Computed values of formation energy, density and mean nearest-neighbour distance for crystals that contain aluminium

The table below lists the formation energy, density and mean nearest-neighbour distance of 8 crystals that contain aluminium, as calculated with PBEsol in GPAW 26.7.0.

| crystal | structure | formation energy (eV/atom) | density (g/cm³) | mean nearest-neighbour distance (Å) |
|---|---|---|---|---|
| ZnAl3 | P6_3/mmc | 0.0651 | 3.799 | 2.777 |
| AlCuRh | P3m1 | -0.2605 | 8.035 | 2.530 |
| Al2Si | P-3m1 | 0.1198 | 2.927 | 2.724 |
| Al4CuAg | Cmme | -0.0738 | 4.841 | 2.576 |
| AlIn2AsP2 | Cm | -0.3001 | 4.462 | 2.456 |
| Y2ScAlO6 | P4/mmm | -3.1848 | 5.096 | 2.030 |
| Al4NiIrRu2 | R-3m | -0.7620 | 9.030 | 2.522 |
| ScZrHf3AlN2 | P3m1 | -1.0631 | 9.136 | 2.441 |

The largest mean nearest-neighbour distance in the table is found for ZnAl3, at 2.777 Å, and the smallest mean nearest-neighbour distance for Y2ScAlO6, at 2.030 Å. The mean nearest-neighbour distance and the formation energy are seen to rise together in most cases, so that crystals with a larger mean nearest-neighbour distance tend to show a higher formation energy. Exceptions do occur. For ZnAl3, a mean nearest-neighbour distance of 2.777 Å is found together with a formation energy of 0.0651 eV/atom, and for Al2Si, a mean nearest-neighbour distance of 2.724 Å together with a formation energy of 0.1198 eV/atom. Thus ZnAl3 has the larger mean nearest-neighbour distance, but its formation energy is lower.